This memo covers 11 point defects in crystals that contain magnesium. For each one the table gives maximum atomic spin moment and maximum gap near the Fermi level, as calculated with HSE06@PBE in GPAW. We did not relax the structures in this step. That had already been done with PBE.

```
crystal      crystal structure                                                             defect  max. spin moment of an atom (μB)  max. gap near the Fermi level (eV)
MgF2                      Imma                          F vacancy (2-fold site), cell of 23 atoms                               0.1                                5.93
MgCdPCl             I2_12_12_1                                  Cl interstitial, cell of 33 atoms                               0.1                                1.30
MgSiN2                  Pna2_1                          N vacancy (site 1 of 2), cell of 31 atoms                               0.1                                1.83
Mg2SiGeN4                   Pc                          N vacancy (site 4 of 4), cell of 31 atoms                               0.1                                1.90
MgZnCdO3                  P3m1                                       Zn vacancy, cell of 23 atoms                               0.2                                1.30
Li2MgPbP2O8                P-3                                                            4.17% N                               0.3                                2.84
MgZn3O4                  Pm-3m                                   F interstitial, cell of 33 atoms                               0.3                                2.56
MgCl2                 P4_2/mnm  Te-doped, −1% biaxial strain in the (001) plane, cell of 24 atoms                               0.4                                2.44
Mg4NbAlO8                  I-4                                       Mg vacancy, cell of 27 atoms                               0.4                                3.18
MgMo2P2O10                  P1                          P vacancy (site 1 of 2), cell of 29 atoms                               0.8                                2.47
MgTa2O6               P4_2/mnm                                         Mo-doped, cell of 36 atoms                               0.8                                1.82
```

We could not find any clear link between maximum atomic spin moment and maximum gap near the Fermi level in these results.